**Overview of minimum optical phonon frequencies in crystals that contain nitrogen**

This table collects 14 crystals that contain nitrogen. Their minimum optical phonon frequencies were calculated with the unnamed code at the r2SCAN level. Keep in mind that the mean atomic mass comes from the chemical formula, not from the calculations.

```
crystal            min. optical phonon at Γ (cm⁻¹)  mean atomic mass (u)
Ti2RuC2N (P-3m1)                               -56                 39.14
VRuN2 (P-6m2)                                 -190                 45.01
MgTiN2 (R-3m)                                  -49                 25.05
Al2PN (P3m1)                                   159                 24.74
VWCN (P3m1)                                    244                 65.20
In2SbN (P-4m2)                                  59                 91.35
Sc3Al2N5 (I4/mmm)                               98                 25.89
Lu2YN3 (Immm)                                  111                 80.14
Sc5In2N7 (C2/m)                                116                 39.46
GaInN2 (R-3m)                                  127                 53.14
Sc4GaN5 (R-3m)                                  99                 31.96
GaInB2N4 (P3m1)                                 85                 32.77
Ga5InN6 (P3m1)                                  63                 45.62
GaIn5SbN5 (P3m1)                                17                 69.63
```

Of all entries, VRuN2 has the lowest minimum optical phonon frequency and VWCN the highest, at -190 cm⁻¹ and 244 cm⁻¹ respectively. The mean atomic mass does not follow the minimum optical phonon frequency in any obvious pattern within this set. In the phonon table below, a negative frequency stands for an imaginary one. An imaginary frequency means the structure is not stable in this form.